**Calculated mean nearest-neighbour distance and surface energy of films with (11-20) faces**

MACE-MPA-0 calculations in MACE gave the mean nearest-neighbour distance and surface energy listed here for 10 films with (11-20) faces.

```
crystal          crystal structure   film  mean nearest-neighbour distance (Å)  surface energy (J/m²)
BaSrPI(11-20)                  R3m  6.9 Å                                 3.10                    0.6
MgCd2Te3(11-20)               P3m1  9.3 Å                                 2.80                    0.2
Re(11-20)                      hcp  9.7 Å                                 2.57                    3.3
CoRh(11-20)                   R-3m  7.8 Å                                 2.52                    2.3
Al4CuRu(11-20)                R-3m  6.1 Å                                 2.48                    1.1
CoNiRu(11-20)                 P3m1  6.5 Å                                 2.44                    2.4
CoCu(11-20)                WC type  8.6 Å                                 2.41                    1.8
In2BAs3(11-20)                P3m1  6.0 Å                                 2.32                    0.1
ZrNbC2(11-20)                 R-3m  9.6 Å                                 2.19                    2.8
TiO(11-20)                 WC type  8.4 Å                                 2.07                    1.4
```

The surface energy ranges from 0.1 J/m² for In2BAs3(11-20) to 3.3 J/m² for Re(11-20). In this table, mean nearest-neighbour distance and surface energy show no clear relation. With mean nearest-neighbour distance 2.48 Å for Al4CuRu(11-20) and 2.44 Å for CoNiRu(11-20), the two are close, yet their surface energies differ clearly: 1.1 J/m² against 2.4 J/m².